**Crystals that contain boron: elastic constant C33 and elastic constant C44**

For this exercise I calculated the elastic constant C33 and elastic constant C44 of 13 crystals that contain boron with PET-OMAD-S, running UPET, and collected the results in the table below. Unlike the other columns, the mean atomic mass needs no calculation beyond the formula.

```
crystal            C33 (GPa)  C44 (GPa)  mean atomic mass (u)
AlInB2N4 (P3m1)       615.43      102.0                    27
Ga3InB2N6 (P3m1)      516.95       79.4                    36
WB2 (P6/mmm)          384.68      130.3                    68
Hf3NbB8 (P6/mmm)      346.41      228.5                    60
Hf2BC (R-3m)          316.26      158.3                    95
InBPN (R3m)           298.89       42.9                    43
AlB2AsP2 (P3m1)       282.05       53.1                    31
Li2BC2 (I4/mmm)       262.59        6.6                    10
AlGaBP3 (P3m1)        224.55       48.5                    33
InBN2 (P-6m2)         191.83       87.2                    38
Y6GaPbB2 (P4/mmm)     129.94       41.0                    83
BSbAsP (R3m)           89.50        8.8                    60
GaCu2BTe4 (I-4)        87.69       39.0                    90
```

Of all entries, Hf3NbB8 has the highest elastic constant C44, at 228.5 GPa, and Li2BC2 the lowest, at 6.6 GPa. As a rule, where the elastic constant C33 is higher, the elastic constant C44 is higher too. Among the exceptions I count InBPN and InBN2. Here the crystal with the higher elastic constant C33, InBPN (298.89 GPa against 191.83 GPa), has the lower elastic constant C44 (42.9 GPa against 87.2 GPa).

Keep in mind that these calculations say nothing about whether each crystal can actually be made. Some are known only on paper.